Data set: crystals of space group P-4m2 and their minimum direct gaps

This exercise uses calculated data for 9 crystals of space group P-4m2. The table gives minimum direct gaps, obtained with rSCAN in VASP. All crystal structures had been optimized with PBEsol before the calculations. The mean atomic masses require no calculation. They are taken from the formulas.

```
crystal       mean atomic mass (u)  minimum direct gap (eV)
ZrTiS4                          45                     0.58
Zr3HfO8                         48                     4.67
Si3Sn                           51                     0.68
GaInN2                          53                     0.69
YTaO4                           56                     3.30
LaTaO4                          64                     2.96
Rb2Ge2Br3Cl3                    66                     0.57
LuTaO4                          70                     3.34
HfTiSe4                         90                     0.33
```

Look at the column for the minimum direct gap. Its largest entry, 4.67 eV, is that of Zr3HfO8. Its smallest entry, 0.33 eV, is that of HfTiSe4. Now we compare the minimum direct gap with the mean atomic mass. In this table, no clear relation between them can be seen.